Computed volume per atom, band gap and formation energy for a set of crystals of space group R3m that contain phosphorus

This table contains calculated volume per atom, band gap and formation energy for 8 crystals of space group R3m that contain phosphorus. Method: LDA. Code: CP2K 2026.2.

```
crystal    volume per atom (Å³)  band gap (eV)  formation energy (eV/atom)
Ga7AsP6                  20.055          1.217                       -0.41
Al7AsP6                  20.321          1.177                       -0.61
Ga3InP4                  20.971          0.947                       -0.35
GaInAsP                  23.555          0.285                       -0.28
In7AsP6                  25.278          0.236                       -0.22
GaTlAsP                  24.365          0.000                       -0.06
Hg2PBr                   28.145          0.000                       -0.19
Ga7SbAs5P                22.628          0.000                       -0.29
```

Replacing one element by the next heavier member of its group does not move the band gap consistently in one direction (Al7AsP6 1.177 eV, Ga7AsP6 1.217 eV, In7AsP6 0.236 eV). The table shows a broad inverse relation between band gap and formation energy: a larger band gap usually accompanies a lower formation energy. Counter to this, In7AsP6 combines a larger band gap than Ga7SbAs5P (0.236 eV against 0.000 eV) with a higher formation energy (-0.22 eV/atom against -0.29 eV/atom).

With LDA, volumes tend to come out slightly too small, and densities slightly too high.